Each row of the table is one of 11 crystals of space group P2_1/m. The columns give the minimum direct gap and mean nearest-neighbour distance. All entries were obtained with PBEsol in VASP.

| crystal | minimum direct gap (eV) | mean nearest-neighbour distance (Å) |
|---|---|---|
| Lu2Si2O7 | 4.964 | 1.723 |
| BaSO3 | 4.308 | 1.785 |
| LaScO3 | 3.920 | 2.086 |
| PbSeO3 | 2.813 | 1.877 |
| BaZrAl2O6 | 2.626 | 1.871 |
| BaHfAl2O6 | 2.262 | 1.869 |
| GeSnO2 | 1.877 | 2.035 |
| MgSn2O3 | 1.271 | 2.086 |
| Bi4SeS5 | 1.067 | 2.688 |
| Sb4SeS5 | 1.048 | 2.550 |
| Ag3SiP7 | 0.357 | 2.270 |

Where the minimum direct gap is larger, the mean nearest-neighbour distance is mostly smaller. LaScO3 and BaHfAl2O6 go against this tendency. LaScO3 has the larger minimum direct gap, 3.920 eV against 2.262 eV. Yet its mean nearest-neighbour distance is larger, 2.086 Å against 1.869 Å. The largest mean nearest-neighbour distance in the table belongs to Bi4SeS5, with 2.688 Å. The smallest belongs to Lu2Si2O7, with 1.723 Å.